Listed below are 9 point defects in crystals that contain indium together with their maximum gap near the Fermi level and distance to the site's neighbours. All values were calculated with r2SCAN+D3(BJ)-ATM using the unnamed plane-wave code.

```
crystal,crystal structure,defect,max. gap near the Fermi level (eV),mean distance to neighbours (Å)
In2CdTe4,I-4,"Sb-doped, cell of 35 atoms",1.203,3.003
InSbS,C2/m,"Se-doped, cell of 36 atoms",1.224,2.676
In6AsP5,C222,"Ga-doped, cell of 24 atoms",0.954,2.416
InAg2BSe4,I-4,"Bi-doped, cell of 32 atoms",0.358,2.369
Sc7InN8,C2/m,12.5% C,0.466,2.276
YAl3In2N6,P3m1,"C-doped, cell of 48 atoms",1.319,2.233
InF3,R-3c,12.5% Sn,4.438,2.073
ScZnInO4,R3m,"Ge-doped, cell of 28 atoms",1.972,1.989
GaInO3,P6_3/mmc,25% Al,2.305,1.887
```

The largest distance to the site's neighbours in the table is found for Sb-doped In2CdTe4 (3.003 Å), the smallest for GaInO3 with 25% Al (1.887 Å). A tendency can be seen for the maximum gap near the Fermi level to be smaller in crystals whose distance to the site's neighbours is larger. This does not hold for every pair. Sb-doped In2CdTe4 has a larger distance to the site's neighbours than Bi-doped InAg2BSe4 (3.003 Å against 2.369 Å), but a larger maximum gap near the Fermi level (1.203 eV against 0.358 eV).